## Comparing density of states near the Fermi level, density, volume per atom and degree of spin polarisation near the Fermi level across crystals of space group R-3m

The table lists the density of states near the Fermi level, density, volume per atom and degree of spin polarisation near the Fermi level of 6 crystals of space group R-3m. All values were calculated with PBE in VASP 6.6.1.

| crystal | DOS within 0.2 eV of the Fermi level (states/eV per atom) | density (g/cm³) | volume per atom (Å³) | degree of spin polarisation (%) |
|---|---|---|---|---|
| MgCoO2 | 0.7 | 5.03 | 9.51 | 100 |
| LiMnO2 | 0.7 | 4.18 | 9.33 | 93 |
| Mn4PdPt | 0.9 | 8.48 | 17.01 | 60 |
| Fe4Ni | 1.0 | 8.05 | 11.64 | 65 |
| Fe3Ni2 | 1.1 | 8.20 | 11.54 | 70 |
| CrPd3 | 1.2 | 10.66 | 14.46 | 25 |

Of all the crystals, CrPd3 has the highest density (10.66 g/cm³). LiMnO2 has the lowest density (4.18 g/cm³). In most cases, a higher density goes with a lower degree of spin polarisation near the Fermi level. There may be exceptions. An exception is MgCoO2. Its density is higher than that of LiMnO2, at 5.03 g/cm³ against 4.18 g/cm³. Its degree of spin polarisation near the Fermi level is higher, though, at 100 % against 93 %.